### Calculated work function and mean nearest-neighbour distance of films with (10-11) faces

The table below gives the calculated work function and mean nearest-neighbour distance of 10 films with (10-11) faces, obtained with PBEsol in the unnamed plane-wave code.

```
crystal,crystal structure,film,work function (eV),mean nearest-neighbour distance (Å)
Zr3O2(10-11),–,"12 Å, Zr at the surface",2.95,2.184
Zr13Ti2O10(10-11),–,"12 Å, Ti at the surface",3.08,2.161
Hf5N4(10-11),R-3m,8.2 Å,3.93,2.153
In4Te3(10-11),R-3m,11.1 Å,4.23,2.985
AgSnBi(10-11),R-3m,11.5 Å,4.29,2.848
AlB2(10-11),–,"10 Å, Al at the surface",4.36,1.896
TaVB4(10-11),–,"8 Å, Ta at the surface",4.44,1.877
Ag6Au7(10-11),R-3m,9.3 Å,4.70,2.746
Ag2Pd7(10-11),–,"11 Å, Ag at the surface",4.95,2.692
FeNi2Pt2(10-11),R-3m,9.1 Å,5.18,2.458
```

FeNi2Pt2(10-11) has the largest work function in the table (5.18 eV), and Zr3O2(10-11) the smallest work function (2.95 eV). In this table there is no clear relation between mean nearest-neighbour distance and work function. The mean work function is 4.65 eV for the 3 crystals that contain silver and 4.02 eV for the others. Zr3O2(10-11) and Hf5N4(10-11) are close in mean nearest-neighbour distance, 2.184 Å against 2.153 Å, but not in work function, 2.95 eV against 3.93 eV.